Crystals of space group Imm2 that contain tellurium compared by lattice parameter a, density and effective hole mass

This table covers 6 crystals of space group Imm2 that contain tellurium. For each, it gives the lattice parameter a, density and effective hole mass, calculated with PBE in SIESTA 5.4.2. PBE usually gives volumes slightly larger than measured. Densities are therefore slightly too low.

```
crystal      a (Å)  density (g/cm³)  hole mass (mₑ)
Cd4HgTe5      4.70            5.857           0.088
SnPb4Te4Se    4.58            7.481           0.100
Mg2Hg3Te4Se   4.59            6.067           0.130
Cd5TeSe3S     4.40            5.345           0.181
MgCd4Te5      4.68            5.112           0.229
MnCd4Te5      4.66            5.354           0.239
```

For effective hole mass, MnCd4Te5 stands at the top with 0.239 mₑ. Cd4HgTe5 stands at the bottom with 0.088 mₑ. The effective hole mass largely runs against the density. Crystals with a higher density mostly show a smaller effective hole mass. Compare SnPb4Te4Se with Cd4HgTe5. The density of SnPb4Te4Se is higher, at 7.481 g/cm³ against 5.857 g/cm³. But its effective hole mass is larger, at 0.100 mₑ against 0.088 mₑ.